### Calculated minimum direct gap and effective hole mass of crystals that contain hafnium

For 9 crystals that contain hafnium, the minimum direct gap and effective hole mass were calculated with PW91, using SIESTA. The results are gathered in the table below. These calculations start from structures that had been relaxed with PBEsol, not with the method used for the values themselves. Unlike the other columns, the mean atomic mass does not come from the calculations but from the formula of each crystal.

| crystal | structure | mean atomic mass (u) | minimum direct gap (eV) | hole mass (mₑ) |
|---|---|---|---|---|
| HfSiSn2O8 | P3m1 | 47.7 | 2.733 | 2.9 |
| Hf2SiGeO8 | Pm | 48.8 | 2.472 | 1.8 |
| HfMoO5 | Pm | 50.6 | 0.772 | 2.0 |
| HfGeO4 | P-42_1m | 52.5 | 2.437 | 1.9 |
| Hf2SiSnO8 | Pm | 52.6 | 2.646 | 1.9 |
| Sr2ZrHfO6 | I4/m | 54.1 | 3.937 | 2.3 |
| Sr2HfSnO6 | P4/m | 56.8 | 3.905 | 1.1 |
| HfSnPb2O6 | P4/mmm | 80.8 | 2.470 | 1.7 |
| Hf2NiPtSn2 | R3m | 141.4 | 1.140 | 0.6 |

Among the crystals in the table, HfSiSn2O8 has the largest effective hole mass (2.9 mₑ), and Hf2NiPtSn2 has the smallest effective hole mass (0.6 mₑ). The mean atomic mass and the effective hole mass tend to move in opposite directions: where the mean atomic mass is higher, the effective hole mass is mostly smaller. We should not read too much into this tendency. For Sr2ZrHfO6 the mean atomic mass is 54.1 u and for Hf2SiGeO8 it is 48.8 u, so Sr2ZrHfO6 has the higher mean atomic mass. Its effective hole mass, however, is larger, at 2.3 mₑ against 1.8 mₑ. If we take the 3 crystals that contain silicon, their mean effective hole mass is 2.2 mₑ. For the remaining crystals it is 1.6 mₑ.

Whether all of these crystals can be made is a question that calculations of this kind leave open, and some of them exist only on paper.